The table lists the elastic constant C44, density of states near the Fermi level and elastic constant C12 of 10 crystals that contain palladium, calculated with r2SCAN+rVV10 in VASP 6.6.1. The column for mean atomic mass is taken from the formula of each crystal rather than calculated.

| crystal | structure | C44 (GPa) | DOS within 0.2 eV of the Fermi level (states/eV per atom) | mean atomic mass (u) | C12 (GPa) |
|---|---|---|---|---|---|
| PdBi2 | I4/mmm | 13.43 | 0.42 | 174.79 | 59.79 |
| Au3Pd | P-6m2 | 22.06 | 0.39 | 174.33 | 165.80 |
| Ag3Pd | P-6m2 | 30.42 | 0.33 | 107.51 | 112.39 |
| HgPd3 | Cu3Au type | 60.52 | 0.94 | 129.96 | 155.13 |
| CuAgPdSn | F-43m | 62.00 | 0.30 | 99.14 | 136.38 |
| InCuAgPd | F-43m | 65.79 | 0.31 | 98.16 | 136.72 |
| Zr2Pd | I4/mmm | 66.24 | 0.63 | 96.29 | 90.22 |
| Al2AuPd | Heusler | 76.19 | 0.20 | 89.34 | 153.25 |
| Hf2Pd | I4/mmm | 76.98 | 0.57 | 154.47 | 94.16 |
| ScPd3 | Cu3Au type | 93.49 | 0.59 | 91.05 | 138.57 |

The highest elastic constant C44 in the table belongs to ScPd3 (93.49 GPa), the lowest to PdBi2 (13.43 GPa). Sorting by elastic constant C44 roughly reverses the order by mean atomic mass: a higher elastic constant C44 mostly goes with a lower mean atomic mass.

Hf2Pd goes against this tendency. Its elastic constant C44 is higher than that of CuAgPdSn (76.98 GPa against 62.00 GPa), yet its mean atomic mass is higher (154.47 u against 99.14 u). Similar elastic constants C44 do not imply similar mean atomic masses: Al2AuPd and Hf2Pd have elastic constants C44 of 76.19 GPa and 76.98 GPa but mean atomic masses of 89.34 u and 154.47 u.